**A table of films with (100) faces that contain oxygen with their band gap, mean nearest-neighbour distance and maximum atomic spin moment**

Here we collect 10 films with (100) faces that contain oxygen together with their band gap, mean nearest-neighbour distance and maximum atomic spin moment. Every value was calculated with PBEsol, using VASP.

| crystal | crystal structure | film | band gap (eV) | mean nearest-neighbour distance (Å) | max. spin moment of an atom (μB) |
|---|---|---|---|---|---|
| ErTaO4(100) | I-4m2 | 8.0 Å | 0.68 | 1.965 | 2.9 |
| CoSb2O6(100) | P4_2/mnm | 9.3 Å | 0.00 | 1.969 | 2.6 |
| Cr2SeO3(100) | – | 9 Å, Se at the surface | 0.00 | 1.920 | 2.4 |
| CrSnO4(100) | Cmmm | 6.5 Å | 0.00 | 1.877 | 2.0 |
| TiVO4(100) | P-42_1m | 9.1 Å | 0.00 | 1.826 | 1.4 |
| HfVO4(100) | Cmmm | 13.1 Å | 0.00 | 1.890 | 1.0 |
| VO2(100) | rutile | 4.6 Å | 0.00 | 1.790 | 1.0 |
| CoCuO4(100) | Cmmm | 6.0 Å | 0.00 | 1.804 | 0.8 |
| CeRuPO(100) | P4/nmm | 4.0 Å | 0.00 | 2.216 | 0.3 |
| Mg3ZnCuO5(100) | – | 9 Å, Cu at the surface | 0.00 | 1.973 | 0.2 |

The mean nearest-neighbour distance ranges from 1.790 Å for VO2(100) up to 2.216 Å for CeRuPO(100). Knowing the band gap of a crystal in this table tells us little about its mean nearest-neighbour distance.